Crystals that contain niobium: minimum direct gap, volume per atom, density and formation energy

Below are 7 crystals that contain niobium with their minimum direct gap, volume per atom, density and formation energy. The values come from calculations with PBE, run in VASP 6.6.1. Not every crystal in this list may be possible to make. The calculations do not decide this. Some exist only on paper.

| crystal | structure | minimum direct gap (eV) | volume per atom (Å³) | density (g/cm³) | formation energy (eV/atom) |
|---|---|---|---|---|---|
| YNbO4 | Imm2 | 3.972 | 22.2 | 3.07 | -3.0909 |
| LiNbO3 | Cmcm | 3.400 | 14.3 | 3.43 | -2.5127 |
| Ca4Nb2O9 | P-3m1 | 3.076 | 14.5 | 3.75 | -2.8643 |
| TaNbH2O6 | R-3 | 2.625 | 9.1 | 6.77 | -1.9424 |
| K3TaNb2O9 | P4mm | 2.340 | 13.3 | 5.23 | -2.5961 |
| Sc2TaNbO8 | Cmmm | 2.277 | 12.2 | 5.59 | -3.1067 |
| KNaNbVO6 | Pmmm | 0.584 | 11.9 | 4.22 | -2.3118 |

The volume per atom is largest for YNbO4 (22.2 Å³) and smallest for TaNbH2O6 (9.1 Å³). Crystals with a larger volume per atom mostly have a lower density. Compare Ca4Nb2O9 and LiNbO3. Ca4Nb2O9 has a larger volume per atom, 14.5 Å³ against 14.3 Å³. Yet its density is higher, 3.75 g/cm³ against 3.43 g/cm³. Ca4Nb2O9 is denser than LiNbO3 because its atoms are heavier on average. The mean atomic masses are 33 u and 30 u. This outweighs the larger volume per atom of Ca4Nb2O9. The mean volume per atom is 11.5 Å³ for the crystals that contain tantalum. There are 3 of them. The mean for all other crystals is 15.7 Å³.